This table holds 6 crystals that contain carbon. For each one it gives the basal-plane Drude plasma energy, basal-plane product of resistivity and mean free path, elastic constant C44 and maximum zone-centre phonon frequency without LO shift, as calculated with PBE in VASP.

```
crystal          basal-plane Drude plasma energy (eV)  basal-plane product of resistivity and mean free path (×10⁻¹⁶ Ω m²)  C44 (GPa)  max. phonon at Γ, no LO shift (cm⁻¹)
NbSiC2 (P3m1)                                   3.729                                                                 12.5       39.1                                   760
TiWC (P3m1)                                     1.538                                                                 51.9      103.9                                   665
ZrTaC2 (P4/mmm)                                 6.166                                                                 10.3      180.5                                   617
Hf3CN2 (P-3m1)                                  7.544                                                                  8.4      190.5                                   596
MoC (WC type)                                   4.331                                                                 15.6      252.6                                   588
TiCrCN (P4/mmm)                                 3.827                                                                 16.0      165.7                                   579
```

MoC has the highest elastic constant C44 in the table, 252.6 GPa. NbSiC2 has the lowest, 39.1 GPa. As a rule, the elastic constant C44 is higher where the basal-plane Drude plasma energy is higher. The rule does not always hold. TiWC and NbSiC2 are a counterexample. With 3.729 eV against 1.538 eV, NbSiC2 has the higher basal-plane Drude plasma energy. But its elastic constant C44 is lower: 39.1 GPa, against 103.9 GPa for TiWC.